## Calculated lattice parameter c and lattice parameter b of crystals of space group Ibam that contain germanium

The table lists the lattice parameter c and lattice parameter b of 10 crystals of space group Ibam that contain germanium, calculated with PBE+U in VASP.

```
crystal       c (Å)   b (Å)
Gd2GeAs2       5.75  15.660
Eu2Ru3Si3Ge2   5.75  12.354
Eu2Co3Ge5      5.80  12.193
Eu2Fe2CoGe5    5.80  12.349
Gd2Ru3Ge5      5.81  12.528
Gd2Co3Ge5      5.83  11.735
Gd2Ni3Ge5      5.92  11.677
Eu2Mn2RuGe5    6.00  12.561
Eu2GeP2        6.37  12.566
Eu2Hg2RhGe5    6.52  12.810
```

No consistent trend connects the lattice parameter c with the lattice parameter b in this table.